A table of gap between filled and empty levels and maximum atomic spin moment for point defects in crystals that contain oxygen

In this section we turn to 7 point defects in crystals that contain oxygen, whose gap between filled and empty levels and maximum atomic spin moment were calculated with LDA using SIESTA 5.4.2 and are set out in the table below. The geometries on which these values rest were obtained earlier by relaxation with r2SCAN.

| crystal | crystal structure | defect | gap between filled and empty levels (eV) | max. spin moment of an atom (μB) |
|---|---|---|---|---|
| ZrHfGe2O8 | I-4 | F interstitial, cell of 25 atoms | 0.29 | 0.250 |
| Na2CO3 | C2/m | 12.5% B | 0.08 | 0.301 |
| Ba3V2O8 | R-3m | Hf-doped, cell of 26 atoms | 0.09 | 0.358 |
| Li2SiO3 | Cmc2_1 | B-doped, cell of 36 atoms | 0.29 | 0.440 |
| YTaO4 | P2/c | Mo-doped, cell of 24 atoms | 0.10 | 0.706 |
| CaSb2O6 | P-31m | 2.08% N | 1.09 | 0.759 |
| MoO3 | P2_1/c | Si-doped, cell of 32 atoms | 0.00 | 0.767 |

The gaps between filled and empty levels range from 0.00 eV for Si-doped MoO3 up to 1.09 eV for CaSb2O6 with 2.08% N. No clear connection between the maximum atomic spin moment and the gap between filled and empty levels can be made out in this table.